Table of calculated formation energy and band gap: crystals that contain yttrium

The values in this table come from PBEsol calculations in VASP and cover the formation energy and band gap of 13 crystals that contain yttrium.

```json
[
  {"crystal": "Ba2YCu3O7", "structure": "Pmmm", "formation energy (eV/atom)": -1.912, "band gap (eV)": 0.00},
  {"crystal": "Y2Mn2S3O3", "structure": "P-4m2", "formation energy (eV/atom)": -1.755, "band gap (eV)": 0.00},
  {"crystal": "Y2MnNiO6", "structure": "P-6m2", "formation energy (eV/atom)": -2.481, "band gap (eV)": 0.00},
  {"crystal": "Y2TlAs3", "structure": "P-6m2", "formation energy (eV/atom)": -0.770, "band gap (eV)": 0.00},
  {"crystal": "Y3Ge2F", "structure": "P-4m2", "formation energy (eV/atom)": -1.288, "band gap (eV)": 0.00},
  {"crystal": "Y2AsPS8", "structure": "I-4m2", "formation energy (eV/atom)": -0.908, "band gap (eV)": 0.20},
  {"crystal": "YGaN2", "structure": "I4_1/amd", "formation energy (eV/atom)": -0.942, "band gap (eV)": 1.54},
  {"crystal": "YBi2", "structure": "Cmce", "formation energy (eV/atom)": -0.620, "band gap (eV)": 0.00},
  {"crystal": "YScGaInN4", "structure": "R-3m", "formation energy (eV/atom)": -0.941, "band gap (eV)": 0.71},
  {"crystal": "YGa2In3N6", "structure": "P3m1", "formation energy (eV/atom)": -0.227, "band gap (eV)": 0.55},
  {"crystal": "Y2ScInO6", "structure": "R3", "formation energy (eV/atom)": -3.145, "band gap (eV)": 3.81},
  {"crystal": "YCuSO", "structure": "P-6m2", "formation energy (eV/atom)": -1.585, "band gap (eV)": 1.28},
  {"crystal": "La3YS4", "structure": "Pm-3m", "formation energy (eV/atom)": -2.185, "band gap (eV)": 0.00}
]
```

We find no clear link between the band gap and the formation energy in this set. The highest formation energy belongs to YGa2In3N6 (−0.227 eV/atom), the lowest to Y2ScInO6 (−3.145 eV/atom). For the 5 crystals that contain oxygen, the mean formation energy comes to −2.176 eV/atom. The remaining crystals average −0.985 eV/atom.